Listed here are 11 crystals that contain aluminium with their mean nearest-neighbour distance, formation energy and density of states near the Fermi level. The values were calculated with LDA, using the unnamed plane-wave code. The mean atomic mass is not a calculated result but follows directly from the formula. Such calculations leave open whether each of these crystals can be made, and some of them exist only on paper.

```
crystal             mean nearest-neighbour distance (Å)  mean atomic mass (u)  formation energy (eV/atom)  DOS within 0.2 eV of the Fermi level (states/eV per atom)
Al2IN (P-6m2)                                     2.371                    49                      -0.465                                                       0.16
TiAl2BiO6 (P4/mmm)                                1.949                    41                      -2.478                                                       0.34
AlAu (CsCl type)                                  2.728                   112                      -0.310                                                       0.35
NaAlTe2 (Amm2)                                    2.742                    76                      -0.458                                                       0.38
MnAlNiRh (Pmmm)                                   2.503                    61                      -0.402                                                       0.41
Al3Co (P4/mmm)                                    2.494                    35                      -0.308                                                       0.45
Al2CoCu (P4/mmm)                                  2.451                    44                      -0.461                                                       0.47
AlFe2BiO6 (R3)                                    1.926                    44                      -1.841                                                       0.48
AlOs2Mo (Heusler)                                 2.624                   126                      -0.123                                                       0.58
Al2NiW (Heusler)                                  2.575                    74                      -0.038                                                       0.78
AlFe2Mo (Heusler)                                 2.482                    59                      -0.279                                                       0.92
```

- Crystals with a higher mean atomic mass tend to have a larger mean nearest-neighbour distance as well, although the relation is not strict.
- The tendency does not hold for Al2IN and Al3Co. With a mean atomic mass of 49 u, Al2IN exceeds Al3Co (35 u), while its mean nearest-neighbour distance of 2.371 Å is smaller than the 2.494 Å of Al3Co.
- No crystal in the table exceeds the mean nearest-neighbour distance of NaAlTe2, which is 2.742 Å, and none falls below that of AlFe2BiO6, which is 1.926 Å.